This table gives the elastic constant C44, elastic constant C13 and shear modulus of 11 crystals of two elements. Every value was computed with PBEsol using the unnamed plane-wave code.

| crystal | C44 (GPa) | C13 (GPa) | shear modulus (GPa) |
|---|---|---|---|
| AuSn (NiAs type) | 28 | 66 | 23.4 |
| Nb7Mo (I4/mmm) | 15 | 146 | 26.0 |
| V8Cr (I4/mmm) | 17 | 146 | 36.8 |
| In2Ir (I4/mcm) | 52 | 74 | 45.6 |
| ZnCo (P6/mmm) | 41 | 58 | 53.1 |
| CuPd3 (I4/mmm) | 88 | 169 | 56.9 |
| SrPd5 (P6/mmm) | 60 | 95 | 57.2 |
| NbO2 (I4_1/a) | 85 | 182 | 84.6 |
| Ta2Ni (I4/mcm) | 95 | 149 | 90.6 |
| Ti2N (P-31m) | 86 | 132 | 105.7 |
| RuMo (P4/mmm) | 163 | 244 | 134.0 |

Across the table, elastic constant C44 mostly increases along with shear modulus, so a higher shear modulus tends to mean a higher elastic constant C44. Consider NbO2 and CuPd3. Although the shear modulus of NbO2 is higher (84.6 GPa against 56.9 GPa), its elastic constant C44 is lower: 85 GPa against 88 GPa. RuMo has the highest shear modulus in the table, at 134.0 GPa, and AuSn the lowest, at 23.4 GPa.